**Computed basal-plane product of resistivity and mean free path, density of states near the Fermi level and c-axis Drude plasma energy for crystals of space group I4/mmm**

Calculation setup: r2SCAN, code unnamed. The table gives basal-plane product of resistivity and mean free path, density of states near the Fermi level and c-axis Drude plasma energy for 7 crystals of space group I4/mmm.

```
crystal	basal-plane product of resistivity and mean free path (×10⁻¹⁶ Ω m²)	DOS within 0.2 eV of the Fermi level (states/eV per atom)	c-axis Drude plasma energy (eV)
Al3Cu	5.93	0.3	10.210
W3Mo2	7.85	0.5	7.480
Ta2Mo3	7.27	0.5	6.609
W2Si3	8.64	0.5	4.910
LaCo2B2	16.43	0.4	4.221
Cu2Ru	4.89	0.8	3.961
VNi3	12.49	0.6	3.943
```

Density of states near the Fermi level ranges from 0.3 states/eV per atom for Al3Cu to 0.8 states/eV per atom for Cu2Ru. There is an inverse tendency between c-axis Drude plasma energy and density of states near the Fermi level. Where the c-axis Drude plasma energy is higher, the density of states near the Fermi level is mostly lower. The tendency breaks for W3Mo2 and LaCo2B2. Although the c-axis Drude plasma energy of W3Mo2 (7.480 eV) is higher than that of LaCo2B2 (4.221 eV), the density of states near the Fermi level of W3Mo2 (0.5 states/eV per atom) is higher than that of LaCo2B2 (0.4 states/eV per atom). Cu2Ru and VNi3 have nearly the same c-axis Drude plasma energy (3.961 eV and 3.943 eV) but clearly different density of states near the Fermi level (0.8 states/eV per atom and 0.6 states/eV per atom).